The following table contains calculated outward shift of the neighbours, maximum shift of a host atom and defect formation energy for 8 point defects in crystals that contain tantalum. The calculations were done with PET-OMat-S+D3(BJ) in UPET.

| crystal | crystal structure | defect | mean outward shift of neighbours (Å) | max. shift of a host atom (Å) | defect formation energy (eV) |
|---|---|---|---|---|---|
| LuTaO4 | P2/c | Lu vacancy, cell of 23 atoms | 0.25 | 0.8 | 14.215 |
| LiTaO3 | R3c | Ta vacancy, cell of 39 atoms | 0.21 | 0.6 | 18.151 |
| MgHfTa2O8 | P2 | Ta vacancy (site 1 of 2), cell of 23 atoms | 0.19 | 0.3 | 17.948 |
| TaAs | I4_1md | Ta-on-As antisite, cell of 36 atoms | 0.07 | 0.2 | 5.422 |
| K2TaNbO6 | Fm-3m | K vacancy, cell of 39 atoms | 0.02 | 0.1 | 3.975 |
| Li2TaNbO6 | R3 | Nb-on-Ta antisite, cell of 40 atoms | 0.01 | 0.0 | 1.100 |
| NaLiTa2O6 | R3 | Na vacancy, cell of 39 atoms | 0.01 | 0.4 | 4.104 |
| TaNbP2 | Imm2 | Ta-on-Nb antisite, −2% biaxial strain in the (001) plane, cell of 36 atoms | 0.00 | 0.0 | 0.100 |

Crystals with a higher defect formation energy tend to have a larger outward shift of the neighbours as well, although the trend is not without exceptions. For the Ta vacancy in LiTaO3 and the Lu vacancy in LuTaO4, the trend is reversed: the Ta vacancy in LiTaO3 has the higher defect formation energy of the two (18.151 eV and 14.215 eV), but the outward shift of the neighbours of the Ta vacancy in LiTaO3 (0.21 Å) is smaller than that of the Lu vacancy in LuTaO4 (0.25 Å). Of the crystals in the table, 3 contain niobium. Their mean outward shift of the neighbours is 0.01 Å, while that of the others is 0.15 Å.

The defects are neutral, and their energies are for atoms exchanged with the pure elements.